For 6 oxygen interstitials, the maximum atomic spin moment and density of states near the Fermi level shown below come from calculations with r2SCAN, run in the unnamed code. The structures themselves come from an earlier relaxation with PBE.

```
crystal  crystal structure                            defect  max. spin moment of an atom (μB)  DOS within 0.4 eV of the Fermi level (states/eV per atom)
TiVO4                   Pc  O interstitial, cell of 37 atoms                             0.924                                                        0.2
IrMo3O8                R-3  O interstitial, cell of 25 atoms                             1.004                                                        0.3
CrMo3N4              P-3m1  O interstitial, cell of 33 atoms                             2.248                                                        0.4
HfFe2          cubic Laves  O interstitial, cell of 25 atoms                             2.485                                                        0.5
Fe4Co                 I4/m  O interstitial, cell of 26 atoms                             2.885                                                        0.4
Fe3Ni2                C2/m  O interstitial, cell of 31 atoms                             2.943                                                        0.7
```

Looking at density of states near the Fermi level alone, the O interstitial in Fe3Ni2 leads with 0.7 states/eV per atom, and the O interstitial in TiVO4 trails with 0.2 states/eV per atom. Where the density of states near the Fermi level is higher, the maximum atomic spin moment is mostly larger too.

The O interstitial in HfFe2 and the O interstitial in Fe4Co go against this tendency. The O interstitial in HfFe2 has the higher density of states near the Fermi level (0.5 states/eV per atom against 0.4 states/eV per atom), yet its maximum atomic spin moment is smaller than that of the O interstitial in Fe4Co: 2.485 μB compared with 2.885 μB. Split the table in two. The 3 crystals that contain iron average 0.5 states/eV per atom in density of states near the Fermi level, the remainder 0.3 states/eV per atom.